The data set contains 17 crystals of space group F-43m. For each, the shear modulus and Debye temperature were calculated with PET-OMAD-S, using UPET.

\begin{tabular}{lrr}
\hline
crystal & shear modulus (GPa) & elastic Debye temperature (K) \\
\hline
TiSi5N8 & 153.35 & 986.2 \\
MgZnAl4O8 & 103.38 & 788.9 \\
Be5Pt & 143.23 & 690.1 \\
Hf5SiN8 & 106.17 & 469.6 \\
TiAlIrRu & 124.93 & 463.2 \\
TiSiO4 & 24.21 & 441.0 \\
HfAlIrRu & 114.17 & 386.9 \\
HfInIrRu & 102.61 & 343.3 \\
Li2AlAg & 26.63 & 342.8 \\
VAlRe2 & 68.50 & 315.6 \\
In2AsP & 28.20 & 258.6 \\
GaAlSb2 & 27.69 & 256.5 \\
ZnIn4HgS8 & 22.31 & 245.6 \\
Y4MgZnSe8 & 19.18 & 224.2 \\
GaInSb2 & 22.38 & 209.3 \\
MoTeS & 15.62 & 186.8 \\
MgIn4CdTe8 & 11.74 & 148.4 \\
\hline
\end{tabular}

TiSi5N8 shows the highest shear modulus in the set, 153.35 GPa, while MgIn4CdTe8 shows the lowest, 11.74 GPa. Across the table, the Debye temperature mostly rises with the shear modulus, though not in every case. One case that departs from this is VAlRe2, whose shear modulus of 68.50 GPa exceeds the 24.21 GPa of TiSiO4, while its Debye temperature of 315.6 K is lower than the 441.0 K of TiSiO4. A further exception concerns TiAlIrRu and MgZnAl4O8. TiAlIrRu has the higher shear modulus (124.93 GPa against 103.38 GPa), yet its Debye temperature is lower (463.2 K against 788.9 K). A similar shear modulus does not imply a similar Debye temperature: MgZnAl4O8 (103.38 GPa, 788.9 K) and HfInIrRu (102.61 GPa, 343.3 K) are an example.